Calculations with PET-MAD-S 1.6 in UPET gave the minimum optical phonon frequency and density of 7 crystals of space group Cm shown in the table.

\begin{tabular}{lrr}
\hline
crystal & min. optical phonon at Γ (cm⁻¹) & density (g/cm³) \\
\hline
Si7C5 & 120 & 3.0 \\
Ga3AsPN & 78 & 5.2 \\
Ga4InP5 & 70 & 4.3 \\
Al2GaIn2P5 & 62 & 3.8 \\
In3SbAsP & 49 & 5.4 \\
Li2HgSiTeSe3 & 37 & 4.9 \\
Nb3Mo5N8 & -121 & 8.7 \\
\hline
\end{tabular}

The data show a general tendency for minimum optical phonon frequency to fall as density rises. Ga3AsPN departs from the tendency relative to Al2GaIn2P5: density 5.2 g/cm³ against 3.8 g/cm³, minimum optical phonon frequency 78 cm⁻¹ against 62 cm⁻¹. Its minimum optical phonon frequency is thus higher although its density is higher. Negative values in the phonon frequency table denote imaginary frequencies. A structure with an imaginary frequency is not stable in the given form.